### Crystals of space group P3m1: minimum direct gap and lattice parameter a

The table below lists the minimum direct gap and lattice parameter a of 11 crystals of space group P3m1, calculated with RPBE+D3 in GPAW 26.7.0. Only the mean atomic mass stands apart from the calculated values, because it is determined by the formula.

```
crystal,mean atomic mass (u),minimum direct gap (eV),a (Å)
Mg2PCl,29,1.87,3.9163
Mg2PBr,40,1.93,3.9486
SiSnC2,43,2.17,3.3348
Na2CuBr2Cl,51,1.54,4.1131
Mg2PI,52,2.26,4.0244
SiPbP2,74,0.80,3.7656
Ga4TeSe2S,75,0.68,3.8719
CuAg2Br2Cl,79,0.23,3.9588
Ga4TeSe3,80,0.48,3.9112
GePbP2,85,0.28,3.8600
SnPbP2,97,0.73,4.0656
```

On the whole, crystals with a higher mean atomic mass tend to have a smaller minimum direct gap, although the trend is not without exceptions. The tendency does not hold for Mg2PI and Mg2PCl. With a higher mean atomic mass (52 u against 29 u), Mg2PI still has a larger minimum direct gap (2.26 eV against 1.87 eV). Another case of this kind is SnPbP2 set beside CuAg2Br2Cl: the mean atomic mass of SnPbP2 is higher (97 u versus 79 u), whereas its minimum direct gap is larger, 0.73 eV against 0.23 eV for CuAg2Br2Cl. Averaging over the 3 crystals that contain magnesium, we obtain a minimum direct gap of 2.02 eV, whereas the rest of the table gives 0.86 eV. In the series SiPbP2 0.80 eV, GePbP2 0.28 eV, SnPbP2 0.73 eV, only one element changes, moving down a group of the periodic table, yet the minimum direct gap neither rises nor falls all the way.

Whether all of these crystals can be made is not something calculations of this kind reveal, and some exist only on paper.